For 14 crystals that contain lithium, the volume per atom, elastic constant C44, density and bulk modulus were calculated with PBE, using GPAW 26.7.0. The values are collected below.

| crystal | volume per atom (Å³) | C44 (GPa) | density (g/cm³) | bulk modulus (GPa) |
|---|---|---|---|---|
| Li2TlPb (Heusler) | 21.904 | 17.4 | 8.1 | 30.3 |
| Li2LaSn (Heusler) | 21.797 | 27.6 | 5.2 | 44.5 |
| Li3LaBiP (P3m1) | 21.232 | 26.6 | 5.2 | 44.8 |
| LiAgSe (half-Heusler) | 20.501 | 19.1 | 5.2 | 46.1 |
| LiMg2Ag (Heusler) | 18.619 | 42.5 | 3.6 | 45.8 |
| LiIn2Pt (Heusler) | 18.045 | 52.3 | 9.9 | 84.2 |
| LiZnAs (half-Heusler) | 17.744 | 44.0 | 4.6 | 54.9 |
| LiMg2Pt (Heusler) | 16.631 | 53.9 | 6.3 | 70.9 |
| Li2Ag (P6/mmm) | 16.434 | 8.3 | 4.1 | 34.1 |
| LiZnP (half-Heusler) | 15.879 | 54.1 | 3.6 | 64.5 |
| LiMgPd2 (Heusler) | 14.902 | 49.8 | 6.8 | 84.7 |
| LiZnFe2As2 (P4mm) | 14.455 | 35.0 | 6.4 | 96.9 |
| LiCrRu2 (Heusler) | 12.391 | 80.3 | 8.7 | 208.8 |
| LiZnN (half-Heusler) | 10.018 | 67.5 | 4.8 | 114.4 |

The highest elastic constant C44 in the set belongs to LiCrRu2 at 80.3 GPa, the lowest to Li2Ag at 8.3 GPa. Crystals with a higher elastic constant C44 mostly have a higher bulk modulus as well, though not in every case.

Compare LiZnP and LiZnFe2As2: the elastic constant C44 is 54.1 GPa for LiZnP and 35.0 GPa for LiZnFe2As2, while the bulk modulus is 64.5 GPa and 96.9 GPa. So here the higher elastic constant C44 goes with the lower bulk modulus. Averaged over the 3 crystals that contain silver, the elastic constant C44 is 23.3 GPa. Over the rest it is 46.2 GPa. Measured volumes are usually a little smaller than those from PBE, so the calculated densities are a little low.